# Density and volume per atom for crystals of two elements

For 10 crystals of two elements, the table gives the density and volume per atom, as calculated with RPBE+D3 in GPAW. The column of mean atomic mass is derived from the formula alone.

```
crystal,structure,mean atomic mass (u),density (g/cm³),volume per atom (Å³)
SnSe2,CdI2 type,92.2,5.6,27.29
MoTe2,P6_3/mmc,117.0,7.6,25.57
MoSe2,P6_3/mmc,84.6,6.8,20.76
PtSe2,CdI2 type,117.7,9.8,19.99
TaS2,CdI2 type,81.7,7.0,19.43
FePt,P4/mmm,125.5,14.9,14.00
SnO2,rutile,50.2,6.7,12.50
GaN,wurtzite,41.9,5.8,12.09
TiO2,P4_2/mnm,26.6,4.1,10.70
SiC,P6_3mc,20.0,3.2,10.50
```

The volume per atom is largest for SnSe2 (27.29 Å³) and smallest for SiC (10.50 Å³). In most cases, the crystal with the higher mean atomic mass also has the larger volume per atom.

This does not hold for FePt and SnSe2. The mean atomic mass of FePt, 125.5 u, exceeds the 92.2 u of SnSe2, but the volume per atom of FePt is smaller: 14.00 Å³ against 27.29 Å³. Average volume per atom of the 3 crystals that contain selenium: 22.68 Å³. Of the others: 14.97 Å³.